**Results for point defects in crystals that contain arsenic: change in volume per atom and distance to the site's neighbours**

We calculated the change in volume per atom and distance to the site's neighbours of 8 point defects in crystals that contain arsenic with MS2, running VASP 6.6.1, and the values are set out in the table below.

```
crystal	crystal structure	defect	change in volume (%)	mean distance to neighbours (Å)
GaAs	wurtzite	25% Fe	-2.2	2.417
In6Sb5As	P-4m2	Cd-doped, cell of 24 atoms	-0.5	2.783
Ga2SbAs	P-4m2	25% Sn, +2.4% biaxial strain in the (001) plane	0.0	2.592
InBAsP	P3m1	Sn-doped, cell of 36 atoms	0.6	2.370
Ga4As3P	R3m	Sn-doped, cell of 32 atoms	1.4	2.565
Li7VAs4	C2/c	Te-doped, cell of 24 atoms	3.6	2.747
Ga2AsN	R3m	S-doped, cell of 28 atoms	5.0	2.521
NiAs2	Pnnm	25% Al	5.9	2.523
```

Across these crystals, the change in volume per atom did not follow the distance to the site's neighbours in any recognisable way. Among the crystals of the table, Cd-doped In6Sb5As had the largest distance to the site's neighbours, at 2.783 Å, and Sn-doped InBAsP the smallest, at 2.370 Å.